Computed Debye temperature and mean nearest-neighbour distance for crystals that contain phosphorus

Below are 11 crystals that contain phosphorus with their Debye temperature and mean nearest-neighbour distance, each calculated with r2SCAN+rVV10 using VASP.

```
crystal     structure  elastic Debye temperature (K)  mean nearest-neighbour distance (Å)
RuP2             Pnnm                         672.15                                 2.27
Al3AsP2          P3m1                         497.95                                 2.38
Ga3P2N           P3m1                         460.49                                 2.15
Al3As2P         I-4m2                         444.93                                 2.41
AlGa2SbP2        P3m1                         380.58                                 2.40
Ga3As2P         I-4m2                         377.03                                 2.41
Al2In2AsP3         Pm                         364.81                                 2.43
GaIn3P4         P-43m                         333.69                                 2.44
In4AsPN2        P-42m                         293.52                                 2.31
In4AsP3         P-43m                         286.45                                 2.56
In3As2P         I-4m2                         263.41                                 2.60
```

In3As2P shows the largest mean nearest-neighbour distance in the table, at 2.60 Å, while Ga3P2N shows the smallest mean nearest-neighbour distance, at 2.15 Å. The table shows a tendency for the mean nearest-neighbour distance to be smaller when the Debye temperature is higher. One exception involves Al3As2P and In4AsPN2. The Debye temperature of Al3As2P (444.93 K) exceeds that of In4AsPN2 (293.52 K), while its mean nearest-neighbour distance (2.41 Å) is larger than that of In4AsPN2 (2.31 Å).